Table of Debye temperature, volume per atom and Poisson's ratio for crystals of space group F-43m

The table below lists Debye temperature, volume per atom and Poisson's ratio for 9 crystals of space group F-43m. All values were calculated at the SevenNet-l3i5 level with SevenNet.

\begin{tabular}{lrrr}
\hline
crystal & elastic Debye temperature (K) & volume per atom (Å³) & Poisson's ratio \\
\hline
MoTeBr & 176 & 26.1 & 0.3425 \\
CsLiWO4 & 196 & 22.9 & 0.3405 \\
AlW4S8 & 270 & 17.9 & 0.3398 \\
MgZnAl4Se8 & 292 & 22.3 & 0.3241 \\
Cd4SiSnO8 & 319 & 13.4 & 0.3862 \\
VCr4CuS8 & 382 & 17.8 & 0.3294 \\
Zn4SiSnO8 & 393 & 11.1 & 0.3838 \\
BaSrScTaO6 & 502 & 14.0 & 0.2570 \\
ZnAl4CdO8 & 608 & 10.3 & 0.3202 \\
\hline
\end{tabular}

- There is a tendency for the Debye temperature to be lower in crystals whose volume per atom is larger, with some exceptions.
- The tendency does not hold for MgZnAl4Se8 compared with AlW4S8. With a larger volume per atom (22.3 Å³, against 17.9 Å³ for AlW4S8), MgZnAl4Se8 has a higher Debye temperature, 292 K against 270 K.
- A mean volume per atom of 14.3 Å³ is found for the 5 crystals that contain oxygen, and one of 21.0 Å³ for the rest.
- Of the crystals listed, MoTeBr has the largest volume per atom, at 26.1 Å³, and ZnAl4CdO8 the smallest, at 10.3 Å³.